# Elastic constant C12, longitudinal speed of sound, Drude plasma energy and product of resistivity and mean free path across crystals that contain silicon

We ran PBEsol calculations in VASP on 6 crystals that contain silicon, and what you see in the table are the resulting elastic constant C12, longitudinal speed of sound, Drude plasma energy and product of resistivity and mean free path.

| crystal | structure | C12 (GPa) | longitudinal speed of sound (km/s) | Drude plasma energy (eV) | resistivity × mean free path (×10⁻¹⁶ Ω m²) |
|---|---|---|---|---|---|
| SiSn3 | P-4m2 | 24.45 | 4.058 | 8.73 | 8.4 |
| CoSiGe | half-Heusler | 128.33 | 5.869 | 6.18 | 8.8 |
| TaNiSi | half-Heusler | 151.73 | 5.530 | 4.73 | 9.2 |
| YRu2Si2 | I4/mmm | 120.15 | 6.225 | 4.70 | 12.8 |
| WSiC2 | R3m | 138.69 | 6.746 | 3.60 | 15.4 |
| VWSi4 | P4/mmm | 155.59 | 7.727 | 3.54 | 18.8 |

A crystal with a higher longitudinal speed of sound here usually has a lower Drude plasma energy, though it isn't a strict rule. Against the trend, CoSiGe has a higher longitudinal speed of sound than TaNiSi, 5.869 km/s against 5.530 km/s, and a Drude plasma energy that is higher, 6.18 eV against 4.73 eV. The longitudinal speed of sound spans from 4.058 km/s for SiSn3 up to 7.727 km/s for VWSi4.